Listed below are 12 crystals that contain nitrogen, each with its elastic constant C12, mean nearest-neighbour distance and Poisson's ratio, all calculated with PBEsol as implemented in the unnamed plane-wave code.

```
crystal,C12 (GPa),mean nearest-neighbour distance (Å),Poisson's ratio
Zr3Si3N8 (P-6),121,1.832,0.39
Zr3N4 (I-43d),111,2.063,0.43
Ca6SiBiN2 (Fm-3m),30,2.594,0.20
Sc2InN3 (P4/mmm),86,2.234,0.23
Nb2N3 (P-3m1),198,1.846,0.28
WMo3N4 (P6_3mc),232,2.135,0.25
Al5GaAs3N3 (P3m1),69,2.066,0.31
NbMo3N4 (P-6m2),204,2.159,0.24
Hf2VCN2 (P3m1),131,2.169,0.23
AlGa2In2N5 (I-4m2),61,1.984,0.29
HfNbW2N4 (P3m1),232,2.151,0.32
H4NF (P6_3mc),30,1.153,0.41
```

At the extremes of the table are Ca6SiBiN2, whose mean nearest-neighbour distance of 2.594 Å is the largest mean nearest-neighbour distance listed, and H4NF, whose mean nearest-neighbour distance of 1.153 Å is the smallest mean nearest-neighbour distance. The mean nearest-neighbour distance and the Poisson's ratio move in opposite directions in most cases, though not in every pair of crystals. HfNbW2N4 departs from this tendency. Its mean nearest-neighbour distance is larger than that of Nb2N3 (2.151 Å against 1.846 Å), yet its Poisson's ratio is higher (0.32 against 0.28). Another such case is that of Zr3N4 and Zr3Si3N8. The mean nearest-neighbour distance of Zr3N4, 2.063 Å, is larger than that of Zr3Si3N8, 1.832 Å, whereas the Poisson's ratio of Zr3N4 (0.43) is higher than that of Zr3Si3N8 (0.39). Although the mean nearest-neighbour distance of Zr3Si3N8 (1.832 Å) is close to that of Nb2N3 (1.846 Å), their Poisson's ratio differs markedly: 0.39 against 0.28.